For 11 point defects in crystals that contain phosphorus, we calculated maximum gap near the Fermi level, maximum shift of a host atom and outward shift of the neighbours with r2SCAN, using VASP 6.6.1. The results are given in the following table.

```
crystal,crystal structure,defect,max. gap near the Fermi level (eV),max. shift of a host atom (Å),mean outward shift of neighbours (Å)
AlInSbP,P3m1,"Sb vacancy, cell of 35 atoms",0.635,0.61,-0.18
B6P,R-3m,"B vacancy (next to 5 B and 1 P), cell of 27 atoms",0.659,0.14,0.03
B2PN,P-4m2,"P-on-N antisite, cell of 32 atoms",0.810,0.25,0.25
Al5SbAs3P,Cm,"Al vacancy (next to 1 As, 2 P and 1 Sb), cell of 29 atoms",0.945,0.69,-0.22
MgSnP2,I-42d,"Mg vacancy, cell of 31 atoms",1.228,0.10,-0.09
Ca3PI3,I4_132,"P vacancy, cell of 27 atoms",1.313,0.10,0.10
Al3As2P,I-4m2,"P-on-Al antisite (next to 4 As), cell of 30 atoms",1.230,0.07,0.07
BP,zinc blende,"P-on-B antisite, cell of 54 atoms",1.092,0.21,0.21
Na3P,P6_3/mmc,"Na vacancy (9-fold site), cell of 23 atoms",0.906,0.45,-0.27
Al4SbAs2P,I-4,"Sb-on-P antisite, cell of 32 atoms",1.333,0.20,0.20
Al4As3P,Pmm2,"As-on-P antisite, cell of 32 atoms",1.685,0.06,0.06
```

The largest maximum gap near the Fermi level in the table belongs to the As-on-P antisite in Al4As3P, at 1.685 eV, and the smallest to the Sb vacancy in AlInSbP, at 0.635 eV. When the crystals are compared pairwise, the one with the larger maximum shift of a host atom mostly has the smaller maximum gap near the Fermi level. Not every pair follows the rule. For the Al vacancy in Al5SbAs3P the maximum shift of a host atom is 0.69 Å and for the B vacancy in B6P it is 0.14 Å, yet the maximum gap near the Fermi level of the Al vacancy in Al5SbAs3P (0.945 eV) is larger than that of the B vacancy in B6P (0.659 eV).